**The band gap, lattice parameter b and volume per atom of crystals of space group Amm2**

The table lists the band gap, lattice parameter b and volume per atom of 7 crystals of space group Amm2, calculated with revPBE in VASP.

```
crystal   band gap (eV)  b (Å)  volume per atom (Å³)
KHf2BiO6          3.477  5.848                 14.68
KYHf2O6           4.060  5.787                 14.29
MgCd3Se4          0.941  8.784                 29.96
Si3SnC4           0.864  6.486                 12.02
KLaHf2O6          3.567  5.847                 14.38
KScHf2O6          3.413  5.740                 14.27
SiGe7             0.000  8.172                 24.07
```

On the whole, the lattice parameter b falls as the band gap rises, though not in every case. The tendency does not hold for KLaHf2O6 and KScHf2O6: the band gap of KLaHf2O6 is larger (3.567 eV against 3.413 eV), but its lattice parameter b, 5.847 Å, is larger than that of KScHf2O6, 5.740 Å. For the 4 crystals that contain potassium, the lattice parameter b averages 5.806 Å. The remaining crystals average 7.814 Å. The lattice parameter b ranges from 5.740 Å for KScHf2O6 to 8.784 Å for MgCd3Se4. The series KScHf2O6 5.740 Å, KYHf2O6 5.787 Å, KLaHf2O6 5.847 Å changes one element down a group, and the lattice parameter b increases at each step.

These calculations say nothing about whether all the crystals can be made. Some of them exist only on paper.